For 11 crystals that contain ruthenium, the density and maximum zone-centre phonon frequency without LO shift were calculated with vdW-DF-C09, using SIESTA. The results are given in the table below.

| crystal | structure | density (g/cm³) | max. phonon at Γ, no LO shift (cm⁻¹) |
|---|---|---|---|
| PtRu | P4/mmm | 17.27 | 212 |
| IrRu5 | R32 | 14.27 | 271 |
| RuSi | CsCl type | 8.59 | 235 |
| TaAlRu2 | P4/mmm | 11.70 | 366 |
| NiRu3Si8 | Pm-3m | 5.50 | 367 |
| V2RuRe | Heusler | 11.99 | 258 |
| RuW | WC type | 16.15 | 175 |
| Ba2TaRuO6 | Fm-3m | 8.24 | 788 |
| RuSb2 | Pnnm | 8.81 | 247 |
| NiRuBi2 | P-3m1 | 11.88 | 192 |
| Ta2RuRe | Heusler | 17.05 | 193 |

The maximum zone-centre phonon frequency without LO shift broadly runs against the density: where the density is higher, the maximum zone-centre phonon frequency without LO shift is mostly lower. An exception is found in IrRu5 and RuSi: although the density of IrRu5 is higher (14.27 g/cm³ against 8.59 g/cm³), its maximum zone-centre phonon frequency without LO shift is higher than that of RuSi (271 cm⁻¹ against 235 cm⁻¹). The 3 crystals that contain tantalum have a mean maximum zone-centre phonon frequency without LO shift of 449 cm⁻¹, while the others have a mean of 245 cm⁻¹. Among these crystals, the maximum zone-centre phonon frequency without LO shift of Ba2TaRuO6 is the highest, at 788 cm⁻¹. That of RuW is the lowest, at 175 cm⁻¹.